Calculated Fermi velocity and net spin moment per atom for crystals of space group Cmmm

Calculations with PW91 in FLEUR MaX-R8.1 gave Fermi velocity and net spin moment per atom for 11 crystals of space group Cmmm, as tabulated below. All structures had been relaxed with PBEsol before these calculations. The mean atomic mass is not a calculated result. It follows from the formula.

```json
[
  {"crystal": "Fe3Pd", "mean atomic mass (u)": 68.5, "mean Fermi velocity (×10⁵ m/s)": 2.48, "net moment per atom (μB)": 2.073},
  {"crystal": "Co3Pd", "mean atomic mass (u)": 70.8, "mean Fermi velocity (×10⁵ m/s)": 2.87, "net moment per atom (μB)": 1.361},
  {"crystal": "Co2NiPt", "mean atomic mass (u)": 92.9, "mean Fermi velocity (×10⁵ m/s)": 3.29, "net moment per atom (μB)": 1.110},
  {"crystal": "MnAu3", "mean atomic mass (u)": 161.5, "mean Fermi velocity (×10⁵ m/s)": 5.87, "net moment per atom (μB)": 1.064},
  {"crystal": "MnAg3", "mean atomic mass (u)": 94.6, "mean Fermi velocity (×10⁵ m/s)": 5.34, "net moment per atom (μB)": 1.011},
  {"crystal": "Co2NiCu", "mean atomic mass (u)": 60.0, "mean Fermi velocity (×10⁵ m/s)": 2.69, "net moment per atom (μB)": 0.954},
  {"crystal": "MnCu3", "mean atomic mass (u)": 61.4, "mean Fermi velocity (×10⁵ m/s)": 4.38, "net moment per atom (μB)": 0.888},
  {"crystal": "MnMo", "mean atomic mass (u)": 75.4, "mean Fermi velocity (×10⁵ m/s)": 4.33, "net moment per atom (μB)": 0.658},
  {"crystal": "Ni3Pd", "mean atomic mass (u)": 70.6, "mean Fermi velocity (×10⁵ m/s)": 2.48, "net moment per atom (μB)": 0.584},
  {"crystal": "NbMn", "mean atomic mass (u)": 73.9, "mean Fermi velocity (×10⁵ m/s)": 3.94, "net moment per atom (μB)": 0.276},
  {"crystal": "Ag3Ru", "mean atomic mass (u)": 106.2, "mean Fermi velocity (×10⁵ m/s)": 4.73, "net moment per atom (μB)": 0.202}
]
```

Fe3Pd has the largest net spin moment per atom, 2.073 μB, and Ag3Ru the smallest, 0.202 μB. Knowing net spin moment per atom gives no clear indication of Fermi velocity for these crystals. The 3 entries that contain palladium have an average net spin moment per atom of 1.339 μB, compared with 0.770 μB for all other entries.